**Calculated maximum zone-centre phonon frequency without LO shift and reflectance at 589 nm of crystals of three elements**

The maximum zone-centre phonon frequency without LO shift and reflectance at 589 nm given here for 8 crystals of three elements are calculated values (rev-vdW-DF2, VASP).

| crystal | structure | max. phonon at Γ, no LO shift (cm⁻¹) | reflectance at 589 nm (%) |
|---|---|---|---|
| Lu2Ge2O5 | P-3m1 | 486.78 | 24.54 |
| B2PN | Amm2 | 1234.60 | 34.26 |
| HgGeSe | P3m1 | 180.17 | 50.13 |
| Al2PN | Amm2 | 710.94 | 29.06 |
| CdGeSe | P3m1 | 158.32 | 69.09 |
| AgAuS2 | C2/m | 308.39 | 47.05 |
| In2Ge2O5 | P-3m1 | 478.29 | 29.69 |
| Sc2Ge2O5 | P-3m1 | 527.58 | 24.46 |

The reflectance at 589 nm ranges from 24.46 % for Sc2Ge2O5 to 69.09 % for CdGeSe. The reflectance at 589 nm tends to decrease as the maximum zone-centre phonon frequency without LO shift increases: crystals whose maximum zone-centre phonon frequency without LO shift is higher mostly have a lower reflectance at 589 nm. Although the maximum zone-centre phonon frequency without LO shift of B2PN (1234.60 cm⁻¹) is higher than that of Lu2Ge2O5 (486.78 cm⁻¹), the reflectance at 589 nm of B2PN (34.26 %) is higher than that of Lu2Ge2O5 (24.54 %). The mean reflectance at 589 nm is 26.23 % over the 3 entries that contain oxygen and 45.92 % over all other entries.